Table of mean nearest-neighbour distance, density and formation energy for crystals of two elements

Calculations with PET-OMat-S in UPET 0.3.1 give the mean nearest-neighbour distance, density and formation energy of 15 crystals of two elements. The table collects the results.

```
crystal  structure  mean nearest-neighbour distance (Å)  density (g/cm³)  formation energy (eV/atom)
ThHg2     P6_3/mmc                               3.0289             13.4                      −0.275
CdCu2       I4/mmm                               2.5923              9.0                       0.056
Al3In       I4/mmm                               3.0095              4.2                       0.143
W2Mo        I4/mmm                               2.7511             16.0                      −0.009
Ag5W3        Im-3m                               2.8030             13.4                       1.033
InTl          R-3m                               3.4476              9.1                       0.004
FeTe2         Pa-3                               2.5949              8.3                      −0.147
MgCo2     P6_3/mmc                               2.5158              6.0                      −0.041
Mn3Fe        Fm-3m                               2.4511              8.1                       0.049
TiAl       WC type                               2.8505              3.7                      −0.257
Hf2Ga       I4/mcm                               2.7918             11.9                      −0.394
Co3Rh         Cmmm                               2.5562              9.8                       0.060
Al2Mo       P4/mmm                               2.6676              4.3                      −0.068
Si2Ge        P-3m1                               2.3868              3.3                       0.020
CoAs        Cmc2_1                               2.3829              8.0                      −0.256
```

The formation energy reaches its maximum for Ag5W3 and its minimum for Hf2Ga. The two values are 1.033 eV/atom and −0.394 eV/atom. In this table, the formation energy and the mean nearest-neighbour distance show no clear relation.